The table lists the density, volume per atom and density of states near the Fermi level of 10 crystals of space group P3m1, as calculated with r2SCAN in VASP 6.6.1. The mean atomic mass is not a calculated result. It follows directly from the chemical formula.

| crystal | density (g/cm³) | volume per atom (Å³) | DOS within 0.2 eV of the Fermi level (states/eV per atom) | mean atomic mass (u) |
|---|---|---|---|---|
| Ta4PtSnC4 | 11.4 | 15.85 | 0.56 | 108.6 |
| Zr2Hf2CN3 | 10.2 | 12.04 | 0.25 | 74.2 |
| WSiN2 | 9.6 | 10.41 | 0.08 | 60.0 |
| Al4PN3 | 3.0 | 12.44 | 0.03 | 22.6 |
| SrAl2GaAs | 4.1 | 23.39 | 0.19 | 57.2 |
| Ge5Sn2C | 5.7 | 22.48 | 0.08 | 76.6 |
| SiGe4C3 | 4.8 | 15.49 | 0.18 | 44.3 |
| BSbP2 | 4.4 | 18.18 | 0.24 | 48.6 |
| Ta2Cu3Ag | 12.1 | 15.07 | 0.60 | 110.1 |
| HfNb3Al2C2 | 7.4 | 14.95 | 0.35 | 66.9 |

In general, the mean atomic mass is higher where the density is higher. One exception is given by WSiN2 and Ge5Sn2C, with values of density of 9.6 g/cm³ and 5.7 g/cm³ and values of mean atomic mass of 60.0 u and 76.6 u. Here the crystal with the higher density, WSiN2, has the lower mean atomic mass. That Ge5Sn2C is less dense than WSiN2 despite heavier atoms is due to the room the atoms take up. Each occupies 22.48 Å³, compared with 10.41 Å³ in WSiN2, and density is mean atomic mass over volume per atom. A mean density of 4.8 g/cm³ is found for the 3 crystals that contain aluminium. For the others, the mean is 8.3 g/cm³.